Computed volume per atom, density, band gap and effective electron mass for crystals that contain aluminium

The table lists the calculated volume per atom, density, band gap and effective electron mass of 14 crystals that contain aluminium, obtained with PBE in VASP 6.6.1.

\begin{tabular}{lrrrrr}
\hline
crystal & structure & volume per atom (Å³) & density (g/cm³) & band gap (eV) & electron mass (mₑ) \\
\hline
AlGaAg2Te4 & I-4 & 31.53 & 5.42 & 0.6 & 0.069 \\
Al2GaSb2As & Pm & 27.88 & 4.39 & 0.4 & 0.048 \\
Al3SbAs2 & Cm & 25.70 & 3.80 & 0.6 & 0.096 \\
Al4SbAs2P & P-42m & 24.38 & 3.50 & 0.6 & 0.168 \\
Ca4Al6O13 & I-43m & 15.19 & 2.52 & 3.9 & 0.462 \\
YAl3In4N8 & Cm & 14.07 & 5.47 & 0.9 & 0.146 \\
LaY2AlO6 & P3m1 & 13.33 & 5.48 & 3.0 & 0.583 \\
AlInCu2O4 & P312 & 12.18 & 5.67 & 0.8 & 0.514 \\
YTaNbAlO8 & P2 & 11.76 & 6.09 & 3.4 & 3.863 \\
YAl5N6 & P3m1 & 11.75 & 3.63 & 2.5 & 0.367 \\
Zn3AlGaO6 & Pm & 11.23 & 5.23 & 1.2 & 0.224 \\
Mg2TaAlO6 & Fm-3m & 11.12 & 5.27 & 1.6 & 0.305 \\
YSc2Al2N5 & R-3m & 10.93 & 4.60 & 0.5 & 0.316 \\
Sc2Al3InN6 & Cm & 10.42 & 4.91 & 1.7 & 0.526 \\
\hline
\end{tabular}

- Of all entries, YTaNbAlO8 has the largest effective electron mass and Al2GaSb2As the smallest effective electron mass, with 3.863 mₑ and 0.048 mₑ.
- In general, the effective electron mass is larger for crystals whose band gap is larger.
- YAl3In4N8 runs against this tendency: its band gap is larger than that of YSc2Al2N5 (0.9 eV vs. 0.5 eV), but its effective electron mass is smaller (0.146 mₑ vs. 0.316 mₑ).

The calculations leave open whether all of these crystals can be made, and some of them exist only on paper.